### Table of Young's modulus and Poisson's ratio for crystals of space group Cmmm

The table below gives the Young's modulus and Poisson's ratio of 14 crystals of space group Cmmm, all calculated with PET-MAD-S 1.6 in UPET 0.3.1.

| crystal | Young's modulus (GPa) | Poisson's ratio |
|---|---|---|
| ThTiB4 | 372 | 0.1546 |
| TiTaAl6 | 228 | 0.1588 |
| TiAl6Mo | 228 | 0.1611 |
| YSc4InN6 | 327 | 0.1990 |
| Al7Ru | 141 | 0.2680 |
| HfGeO4 | 325 | 0.2712 |
| TaWMo4 | 248 | 0.2767 |
| TiTaMo4 | 229 | 0.2859 |
| Ti2NbVN4 | 332 | 0.2980 |
| Mo2P3F3 | 114 | 0.3098 |
| Sc2BiF9 | 84 | 0.3269 |
| V5Sn | 176 | 0.3295 |
| ZrTiSi2 | 109 | 0.3400 |
| ZrTaSi2 | 103 | 0.3694 |

The Young's modulus ranges from 84 GPa for Sc2BiF9 to 372 GPa for ThTiB4. A higher Poisson's ratio generally goes with a lower Young's modulus in this table, with some exceptions. The tendency does not hold for Ti2NbVN4 and TiTaAl6. With a Poisson's ratio of 0.2980, Ti2NbVN4 exceeds TiTaAl6 (0.1588), while its Young's modulus of 332 GPa is higher than the 228 GPa of TiTaAl6.